# Maximum shift of a host atom, defect formation energy and maximum gap near the Fermi level of oxygen interstitials

Calculations with r2SCAN+rVV10 in the unnamed code gave the maximum shift of a host atom, defect formation energy and maximum gap near the Fermi level of the 14 oxygen interstitials listed here.

```
crystal    crystal structure                                                                   defect  max. shift of a host atom (Å)  defect formation energy (eV)  max. gap near the Fermi level (eV)
WMoSe2S2                P3m1                                         O interstitial, cell of 37 atoms                            1.7                           0.0                                0.23
GeSb2S4                  R3m                                         O interstitial, cell of 29 atoms                            1.2                          -1.5                                0.62
AlIn3N4                P-43m                                         O interstitial, cell of 33 atoms                            0.8                           0.5                                0.62
ZnO                 P4_2/mnm  O interstitial, +3% biaxial strain in the (001) plane, cell of 33 atoms                            0.8                           1.1                                1.25
LaY3O6                  P3m1                                         O interstitial, cell of 31 atoms                            0.8                           0.6                                4.26
HfTiPb2O6               P4mm                                         O interstitial, cell of 31 atoms                            0.7                           1.2                                3.11
CdPbSeS                  R3m                                         O interstitial, cell of 29 atoms                            0.7                          -0.5                                1.39
B6PN5                   P31m                                         O interstitial, cell of 37 atoms                            0.6                           3.5                                2.74
Si6Ge3Sn                Imm2                                         O interstitial, cell of 31 atoms                            0.4                          -3.1                                0.31
GaIn3Se4                P3m1                                         O interstitial, cell of 33 atoms                            0.4                          -0.6                                0.98
BaS2                    C2/c                                         O interstitial, cell of 25 atoms                            0.3                          -1.2                                1.71
SrTiO3      cubic perovskite                                         O interstitial, cell of 41 atoms                            0.3                           3.9                                1.77
BN                       R3m                                         O interstitial, cell of 51 atoms                            0.2                           1.7                                3.79
W4Te7Se                   Cm                                         O interstitial, cell of 25 atoms                            0.1                          -1.1                                0.88
```

Of all entries, the maximum gap near the Fermi level of the O interstitial in LaY3O6 was largest (4.26 eV), and that of the O interstitial in WMoSe2S2 was smallest (0.23 eV). Crystals with a higher defect formation energy mostly had a larger maximum gap near the Fermi level as well. One exception was the O interstitial in AlIn3N4: its defect formation energy was higher than that of the O interstitial in BaS2 (0.5 eV against -1.2 eV), yet its maximum gap near the Fermi level was smaller (0.62 eV against 1.71 eV). Another exception was found for the O interstitial in SrTiO3 and the O interstitial in LaY3O6. The defect formation energy of the O interstitial in SrTiO3, 3.9 eV, was higher than that of the O interstitial in LaY3O6, 0.6 eV, but the maximum gap near the Fermi level of the O interstitial in SrTiO3, 1.77 eV, was smaller than that of the O interstitial in LaY3O6, 4.26 eV.

All defects were treated as neutral. Their energies referred to atoms exchanged with the pure elements.